A comparison of crystals of space group P4/mmm that contain silicon by maximum lasting d-shell moment and maximum instantaneous d-shell moment

I used w2dynamics with PBEsol+DMFT to calculate the maximum lasting d-shell moment and maximum instantaneous d-shell moment for 6 crystals of space group P4/mmm that contain silicon. The table gives the values I obtained. The crystal structures used here had already been relaxed with PBEsol. The DMFT results are for the paramagnetic state at 600 K. The column with the mean atomic mass only depends on the formula, so it is not a calculated result.

| crystal | max. lasting moment of a d shell (μB) | mean atomic mass (u) | max. instantaneous moment of a d shell (μB) |
|---|---|---|---|
| MnSi2 | 0.2 | 37 | 1.804 |
| FeSi2 | 0.2 | 37 | 1.570 |
| ZnFe2Co4Si | 2.5 | 55 | 2.738 |
| Fe2Ni2Pd5Si | 2.8 | 79 | 2.914 |
| Fe2Ni2Ir5Si | 1.2 | 122 | 2.149 |
| Fe2Ni2Pt5Si | 2.6 | 123 | 2.807 |

I found the largest maximum instantaneous d-shell moment for Fe2Ni2Pd5Si, at 2.914 μB, while the smallest belongs to FeSi2, at 1.570 μB. When I compared the maximum lasting d-shell moment with the maximum instantaneous d-shell moment, a larger maximum lasting d-shell moment was most of the time linked to a larger maximum instantaneous d-shell moment.

Whether all of these crystals can be made is not something calculations of this kind can show, and some are known only on paper.